Below are volume per atom, density and transverse speed of sound for 12 crystals that contain nitrogen. All numbers come from our own PBEsol calculations in GPAW.

```
crystal   structure  volume per atom (Å³)  density (g/cm³)  transverse speed of sound (km/s)
Ge2PNO           Cc                  16.5            4.160                              3.03
InN        wurtzite                  15.4            6.940                              2.79
AlIn3N4       P-43m                  14.0            6.322                              3.20
Sn3N4         Fd-3m                  13.1            7.451                              3.66
CdGeN2        I-42d                  13.0            6.783                              3.23
YScIn2N4       P2/m                  12.6            6.922                              3.79
MgPbN2         R-3m                  12.3            8.757                              3.31
Al3InN4       P-43m                  11.6            4.496                              4.60
HfNbN2         Pmm2                  11.1           11.153                              4.08
TaNbN2         Pmm2                  10.6           11.790                              4.55
VRuN         P4/nmm                  10.3            8.903                              4.48
VN        rock salt                   8.5            6.314                              5.24
```

We see a general tendency for a larger volume per atom to go with a lower transverse speed of sound. Compare Al3InN4 with VRuN: the volume per atom of Al3InN4 is larger (11.6 Å³ against 10.3 Å³), and still its transverse speed of sound is higher, at 4.60 km/s against 4.48 km/s. The transverse speed of sound spans from 2.79 km/s for InN to 5.24 km/s for VN.